Let's start with the table. It holds the volume per atom, elastic constant C13, elastic constant C11 and Poisson's ratio of 10 crystals that contain zirconium, all computed with PET-OMat-S in UPET.

```json
[
  {"crystal": "Zr2Pd", "structure": "I4/mmm", "volume per atom (Å³)": 20.1, "C13 (GPa)": 97.64, "C11 (GPa)": 179.1, "Poisson's ratio": 0.342},
  {"crystal": "Zr3Sn3N8", "structure": "R3", "volume per atom (Å³)": 15.9, "C13 (GPa)": 85.65, "C11 (GPa)": 173.3, "Poisson's ratio": 0.374},
  {"crystal": "ZrWC", "structure": "P3m1", "volume per atom (Å³)": 14.5, "C13 (GPa)": 124.63, "C11 (GPa)": 372.3, "Poisson's ratio": 0.307},
  {"crystal": "ZrTiC2", "structure": "P6_3mc", "volume per atom (Å³)": 14.4, "C13 (GPa)": 94.20, "C11 (GPa)": 221.6, "Poisson's ratio": 0.368},
  {"crystal": "ZrFe2PbO6", "structure": "R3", "volume per atom (Å³)": 12.5, "C13 (GPa)": 74.43, "C11 (GPa)": 245.8, "Poisson's ratio": 0.321},
  {"crystal": "ZrHf2WN4", "structure": "P-3m1", "volume per atom (Å³)": 11.8, "C13 (GPa)": 195.60, "C11 (GPa)": 392.1, "Poisson's ratio": 0.288},
  {"crystal": "Zr2Hf2NbN5", "structure": "R-3m", "volume per atom (Å³)": 11.7, "C13 (GPa)": 183.58, "C11 (GPa)": 410.6, "Poisson's ratio": 0.275},
  {"crystal": "Sc2ZrN3", "structure": "P-3m1", "volume per atom (Å³)": 11.7, "C13 (GPa)": 104.17, "C11 (GPa)": 417.8, "Poisson's ratio": 0.201},
  {"crystal": "Zr2TaN3", "structure": "P-3m1", "volume per atom (Å³)": 11.6, "C13 (GPa)": 214.43, "C11 (GPa)": 411.2, "Poisson's ratio": 0.312},
  {"crystal": "Zr3WO8", "structure": "P-4m2", "volume per atom (Å³)": 11.2, "C13 (GPa)": 62.66, "C11 (GPa)": 371.9, "Poisson's ratio": 0.281}
]
```

- The Poisson's ratio and the elastic constant C11 mostly pull in opposite directions here. Where the Poisson's ratio is higher, the elastic constant C11 is usually lower.
- Zr2TaN3 and Zr3WO8 go against the trend. Zr2TaN3 has the higher Poisson's ratio of the two (0.312 versus 0.281), but its elastic constant C11 of 411.2 GPa is higher than the 371.9 GPa we get for Zr3WO8.
- If you scan the Poisson's ratio column, the top value belongs to Zr3Sn3N8 with 0.374 and the bottom value to Sc2ZrN3 with 0.201.